With GPAW 26.7.0, the density of states near the Fermi level and work function were computed at the WC level for 12 films that contain aluminium, which are collected in the following table. Relaxed structures from PBEsol served as input for the calculations reported here.

| crystal | crystal structure | film | DOS within 0.2 eV of the Fermi level (states/eV per atom) | work function (eV) |
|---|---|---|---|---|
| ScAl(110) | CsCl type | 7.1 Å | 1.04 | 3.973 |
| AlCo2Cu(001) | – | 8 Å, Al at the surface | 1.03 | 4.800 |
| AlGaRu2(110) | P4/mmm | 6.3 Å | 1.00 | 4.761 |
| Al4Co3(001) | C2/m | 13.5 Å | 0.97 | 4.210 |
| Ta10Al2B3P5(11-20) | – | 8 Å, Al at the surface | 0.62 | 4.736 |
| Al2Cu(101) | I4/mcm | 3.8 Å | 0.52 | 4.526 |
| LaAl3Cu(100) | I4mm | 10.6 Å | 0.51 | 3.936 |
| AlGaAu(110) | half-Heusler | 6.4 Å | 0.38 | 4.544 |
| Al2NiCu(110) | P4/mmm | 8.2 Å | 0.36 | 4.768 |
| Al3Ga5In2Au5(110) | – | 11 Å, In at the surface | 0.33 | 4.369 |
| Al4In8Cu3Ag3(100) | – | 10 Å, Al at the surface | 0.30 | 4.192 |
| Al3Rh(111) | Cu3Au type | 17.7 Å | 0.28 | 4.316 |

No clear relation between the work function and the density of states near the Fermi level is seen in this table. A similar work function does not imply a similar density of states near the Fermi level, as seen for AlCo2Cu(001) (4.800 eV, 1.03 states/eV per atom) and Al2NiCu(110) (4.768 eV, 0.36 states/eV per atom). Of all entries, AlCo2Cu(001) has the largest work function, at 4.800 eV, and LaAl3Cu(100) the smallest, at 3.936 eV.